## Sheets that contain selenium: band gap and effective electron mass

The table lists the band gap and effective electron mass of 6 sheets that contain selenium, calculated with TPSS in VASP. Relaxation of the structures was done first, with r2SCAN.

| crystal | band gap (eV) | electron mass (mₑ) |
|---|---|---|
| AlGa3In4Se2S6 | 2.102 | 0.24 |
| Ga2In2SeS3 | 2.018 | 0.22 |
| BiSbSe3 | 0.695 | 0.13 |
| AlGaIn2SeS3 | 2.165 | 0.27 |
| Al3GaIn4Se2S6 | 2.227 | 0.33 |
| Al2In2SeS3 | 2.305 | 0.81 |

Effective electron mass ranges from 0.13 mₑ for BiSbSe3 to 0.81 mₑ for Al2In2SeS3. The order by band gap and the order by effective electron mass agree without exception.